# Computed elastic constant C13, basal-plane lattice thermal conductivity at 300 K and minimum optical phonon frequency for a set of crystals of space group P3m1

The table lists the elastic constant C13, basal-plane lattice thermal conductivity at 300 K and minimum optical phonon frequency of 18 crystals of space group P3m1. All values were calculated with PET-OMAD-S in UPET 0.3.1.

| crystal | C13 (GPa) | basal-plane lattice thermal conductivity at 300 K (W/(m K)) | min. optical phonon at Γ (cm⁻¹) |
|---|---|---|---|
| YScInN3 | 93.3 | 9.00 | 106.5 |
| ZnCdO2 | 92.5 | 5.27 | 64.1 |
| Al2GaN3 | 85.8 | 152.82 | 144.0 |
| CdZnS2 | 46.1 | 7.37 | 53.9 |
| MgBeCdS3 | 45.2 | 8.22 | 43.0 |
| Al2GaP3 | 43.4 | 48.15 | 77.5 |
| MgZn2S3 | 42.3 | 18.45 | 59.0 |
| Zn3HgSe2S2 | 41.7 | 2.98 | 27.8 |
| MgCd2S3 | 41.7 | 10.60 | 37.5 |
| Zn2Cd2TeS3 | 40.0 | 3.00 | 27.9 |
| AlIn3P4 | 39.7 | 33.12 | 44.1 |
| Al2GaAs3 | 33.7 | 36.45 | 56.0 |
| Zn6Te3Se2S | 32.1 | 7.72 | 26.9 |
| Al2Ga4As3P3 | 31.9 | 33.70 | 39.4 |
| AlGaBiAs | 30.3 | 3.76 | 26.4 |
| HgZnTe2 | 28.0 | 1.38 | 24.4 |
| MgCd2Te3 | 27.0 | 5.20 | 25.0 |
| Al2GaSb3 | 23.4 | 33.13 | 43.4 |

Crystals with a higher minimum optical phonon frequency tend to have a higher basal-plane lattice thermal conductivity at 300 K. The trend does not hold for ZnCdO2 relative to Al2Ga4As3P3. The minimum optical phonon frequency is higher for ZnCdO2 (64.1 cm⁻¹) than for Al2Ga4As3P3 (39.4 cm⁻¹). The basal-plane lattice thermal conductivity at 300 K of ZnCdO2 (5.27 W/(m K)) is nonetheless lower than that of Al2Ga4As3P3 (33.70 W/(m K)). The mean basal-plane lattice thermal conductivity at 300 K is 51.34 W/(m K) over the 6 crystals that contain gallium. Over all other crystals it is 9.36 W/(m K).